# Mean nearest-neighbour distance and density of states near the Fermi level for a set of films with (110) faces

For 16 films with (110) faces, the mean nearest-neighbour distance and density of states near the Fermi level were calculated in VASP at the r2SCAN level and are listed below.

| crystal | crystal structure | film | mean nearest-neighbour distance (Å) | DOS within 0.2 eV of the Fermi level (states/eV per atom) |
|---|---|---|---|---|
| HfTiNbC3(110) | I4mm | 4.5 Å | 2.147 | 0.279 |
| ReMoTe2S2(110) | Imm2 | 5.0 Å | 2.474 | 0.356 |
| Ti2CuRu(110) | P4/mmm | 6.5 Å | 2.570 | 0.909 |
| ZnRu2Ge(110) | P4/mmm | 6.3 Å | 2.542 | 1.134 |
| Zr2Cu(110) | I4/mmm | 11.3 Å | 2.755 | 0.959 |
| ZrTi2CN2(110) | I4mm | 6.6 Å | 2.101 | 0.285 |
| V2RuMo(110) | Heusler | 4.2 Å | 2.437 | 0.991 |
| LaB6(110) | Pm-3m | 11.7 Å | 1.866 | 0.197 |
| Pd8Mo(110) | I4/mmm | 17.4 Å | 2.692 | 0.844 |
| NbAlNi2(110) | Heusler | 8.4 Å | 2.466 | 0.738 |
| V2In(110) | I4/mmm | 8.9 Å | 2.497 | 0.972 |
| WMo2(110) | I4/mmm | 6.7 Å | 2.665 | 0.900 |
| Ti2AlCu(110) | Pmmm | 9.2 Å | 2.653 | 1.016 |
| WAs(110) | I4_1md | 7.1 Å | 2.499 | 0.502 |
| Ra(110) | bcc | 14.3 Å | 4.509 | 1.057 |
| Al2NiRh(110) | P4/mmm | 4.1 Å | 2.471 | 0.528 |

Density of states near the Fermi level ranges from 0.197 states/eV per atom for LaB6(110) up to 1.134 states/eV per atom for ZnRu2Ge(110). As a general tendency, a larger mean nearest-neighbour distance goes with a higher density of states near the Fermi level in this table. Against the tendency, Zr2Cu(110) shows a larger mean nearest-neighbour distance than ZnRu2Ge(110) (2.755 Å vs. 2.542 Å), while its density of states near the Fermi level is lower (0.959 states/eV per atom vs. 1.134 states/eV per atom). The same break in the pattern appears for Pd8Mo(110) and V2RuMo(110). Pd8Mo(110)'s mean nearest-neighbour distance is larger, at 2.692 Å against 2.437 Å, whereas Pd8Mo(110)'s density of states near the Fermi level is lower, at 0.844 states/eV per atom against 0.991 states/eV per atom. For ReMoTe2S2(110) and V2RuMo(110), mean nearest-neighbour distance is almost identical at 2.474 Å and 2.437 Å, whereas density of states near the Fermi level differs clearly, at 0.356 states/eV per atom and 0.991 states/eV per atom.